# Defect formation energy and maximum shift of a host atom of point defects in crystals that contain oxygen from calculation

The table below lists the defect formation energy and maximum shift of a host atom of 17 point defects in crystals that contain oxygen, all of which were calculated with SevenNet-l3i5 in SevenNet.

```
crystal    crystal structure                                               defect  defect formation energy (eV)  max. shift of a host atom (Å)
Zr4Pd2O                Fd-3m                          O vacancy, cell of 27 atoms                         6.019                           0.05
Ti2N2O                Cmc2_1                          O vacancy, cell of 29 atoms                         5.716                           0.08
Mg3ZnO4                 R-3m           Mg vacancy (site 1 of 2), cell of 31 atoms                         7.121                           0.16
LiAlO2                  R-3m                  Al-on-Li antisite, cell of 64 atoms                         5.719                           0.16
MgCd4O5                 Immm    Mg-on-Cd antisite (site 2 of 2), cell of 30 atoms                        -2.896                           0.16
Zr2HfTiO8               Cmmm                  Ti-on-Zr antisite, cell of 24 atoms                         0.909                           0.18
Ta2O5                   Cmmm            O vacancy (site 1 of 3), cell of 27 atoms                         1.381                           0.23
K2O             antifluorite                          O vacancy, cell of 47 atoms                         0.127                           0.23
RuO2                P4_2/mnm                     H interstitial, cell of 25 atoms                        -0.270                           0.29
Ti3GeO8                 C2/m            O vacancy (site 1 of 3), cell of 47 atoms                         3.873                           0.36
KNbO3                   Amm2                    Li interstitial, cell of 31 atoms                        -0.573                           0.36
ZrHfO4                    Pc                         Zr vacancy, cell of 23 atoms                        15.601                           0.38
LiCuO                   C2/m  O vacancy (next to 3 Cu and 1 Li), cell of 23 atoms                         3.266                           0.63
HfSnO4                I4_1md  O vacancy (next to 2 Hf and 1 Sn), cell of 23 atoms                         4.609                           0.73
SiGeO4                    C2            O vacancy (site 3 of 5), cell of 35 atoms                         3.886                           0.83
Li2PtOsO6                R-3                         Pt vacancy, cell of 39 atoms                         0.438                           1.19
Sc6In2O                Fm-3m                    In interstitial, cell of 37 atoms                         2.216                           1.26
```

The defect formation energy spans a range from -2.896 eV for the Mg-on-Cd antisite in MgCd4O5 up to 15.601 eV for the Zr vacancy in ZrHfO4. The values of maximum shift of a host atom give no useful indication of the defect formation energy within this set of crystals. The 3 crystals that contain zirconium have a mean defect formation energy of 7.510 eV, while the remaining crystals average 2.472 eV.

Each defect is taken as neutral, and its energy is counted for atoms exchanged with the pure elements.